## Computed work function, surface energy and density of states near the Fermi level for a set of films that contain copper

This entry collects the work function, surface energy and density of states near the Fermi level of 13 films that contain copper. The values are results of PBEsol calculations performed with Quantum ESPRESSO.

| crystal | crystal structure | film | work function (eV) | surface energy (J/m²) | DOS within 0.2 eV of the Fermi level (states/eV per atom) |
|---|---|---|---|---|---|
| CuAuTe(010) | Cmcm | 13.3 Å | 4.327 | 0.3 | 0.272 |
| CuAg2Sb(010) | Pmn2_1 | 10.3 Å | 4.545 | 0.5 | 0.296 |
| CuSe2(010) | Pnnm | 6.1 Å | 5.202 | 0.2 | 0.507 |
| Al2CoCu(110) | P4/mmm | 6.0 Å | 4.786 | 1.8 | 0.570 |
| TiAl2Cu(100) | Pmn2_1 | 8.2 Å | 4.377 | 1.8 | 0.729 |
| CoCu(10-10) | P-3m1 | 6.5 Å | 4.835 | 2.2 | 0.785 |
| Ti2CuAu(110) | P4mm | 9.0 Å | 4.490 | 1.9 | 0.849 |
| CoCu5(001) | P2/m | 6.2 Å | 4.958 | 1.7 | 0.856 |
| TiNbCu4(110) | Amm2 | 3.8 Å | 3.922 | 2.1 | 0.905 |
| Zr2Cu(110) | I4/mmm | 11.3 Å | 3.899 | 1.9 | 1.014 |
| CuIr2(101) | I4/mcm | 7.1 Å | 4.803 | 1.6 | 1.107 |
| NiCuRu(010) | Imm2 | 3.6 Å | 5.097 | 2.4 | 1.351 |
| Hf2Cu(100) | I4/mmm | 4.7 Å | 3.698 | 2.2 | 1.485 |

Comparison of the surface energy with the work function reveals no consistent tendency in either direction. The largest work function in the table belongs to CuSe2(010) (5.202 eV). The smallest is that of Hf2Cu(100) (3.698 eV). The 3 crystals that contain cobalt have a mean work function of 4.860 eV, while the remaining crystals have a mean of 4.436 eV.